## Crystals that contain phosphorus: calculated Grüneisen parameter, heat capacity at 300 K and transverse speed of sound

Listed below are 9 crystals that contain phosphorus together with their Grüneisen parameter, heat capacity at 300 K and transverse speed of sound, as calculated with PBEsol in VASP 6.6.1.

```
crystal       structure  Grüneisen parameter at 300 K  isobaric heat capacity at 300 K (J/(K·mol of atoms))  transverse speed of sound (km/s)
MgNiP      half-Heusler                         2.180                                                    23                              3.03
K4Mg4Sb3P          I4mm                         1.197                                                    24                              2.29
FeP2               Pnnm                         1.234                                                    20                              5.59
K4Mg4SbP3          I4mm                         1.197                                                    24                              2.76
Sc4As3P           Pm-3m                         1.493                                                    23                              3.56
GaBP2               R3m                         0.791                                                    19                              4.62
Al6PN5             P31m                         0.765                                                    17                              5.57
Mo3P2C              R32                         1.561                                                    21                              4.29
Sc4Sb3P           Pm-3m                         1.944                                                    24                              2.86
```

On the whole, the heat capacity at 300 K is lower in crystals whose transverse speed of sound is higher, although not in every case. The tendency breaks down for FeP2 and GaBP2: FeP2 has the higher transverse speed of sound of the two (5.59 km/s against 4.62 km/s), yet its heat capacity at 300 K (20 J/(K·mol of atoms)) is higher than that of GaBP2 (19 J/(K·mol of atoms)). In this set, no crystal exceeds FeP2 in transverse speed of sound (5.59 km/s), and none falls below K4Mg4Sb3P (2.29 km/s). For the 3 crystals that contain antimony, the transverse speed of sound averages 2.64 km/s. The other crystals in the table average 4.44 km/s.